### Properties of point defects in crystals that contain tin: change in volume per atom, substitution energy and distance to the site's neighbours

The table below lists the change in volume per atom, substitution energy and distance to the site's neighbours of 10 point defects in crystals that contain tin, calculated with r2SCAN+D3(BJ) in GPAW.

| crystal | crystal structure | defect | change in volume (%) | substitution energy (eV) | mean distance to neighbours (Å) |
|---|---|---|---|---|---|
| TiSnSeS3 | P3m1 | Bi-doped, cell of 24 atoms | 2.37 | 2.0 | 2.9749 |
| SnSe2 | CdI2 type | Bi-doped, cell of 27 atoms | 1.01 | 1.9 | 2.8425 |
| PtSnSe2S2 | P3m1 | Nb-doped, cell of 24 atoms | -0.76 | -1.4 | 2.5492 |
| Sn2SeS3 | P3m1 | P-doped, cell of 24 atoms | -0.66 | 2.0 | 2.6110 |
| GeSnSe3S | P3m1 | Bi-doped, cell of 24 atoms | 4.31 | 0.5 | 2.8512 |
| ZrSnSe4 | P-3m1 | Bi-doped, cell of 24 atoms | 1.64 | 1.1 | 2.8240 |
| WSnSeS3 | P3m1 | Br-doped, cell of 24 atoms | 0.92 | 1.0 | 2.6404 |
| SnS2 | P6_3mc | Te-doped, cell of 54 atoms | 0.43 | 1.9 | 2.6508 |
| MoSnS4 | P-6m2 | Bi-doped, cell of 24 atoms | 1.38 | 1.6 | 2.6491 |
| TiSnS4 | P-3m1 | In-doped, cell of 24 atoms | 0.79 | 3.7 | 2.5907 |

The largest change in volume per atom belongs to Bi-doped GeSnSe3S (4.31 %), the smallest to Nb-doped PtSnSe2S2 (-0.76 %). A larger change in volume per atom tends to go with a larger distance to the site's neighbours, although the relation is not strict. The tendency does not hold for Br-doped WSnSeS3 and Te-doped SnS2: Br-doped WSnSeS3 has the larger change in volume per atom of the two, 0.92 % against 0.43 %, but its distance to the site's neighbours, 2.6404 Å, is smaller than that of Te-doped SnS2, 2.6508 Å.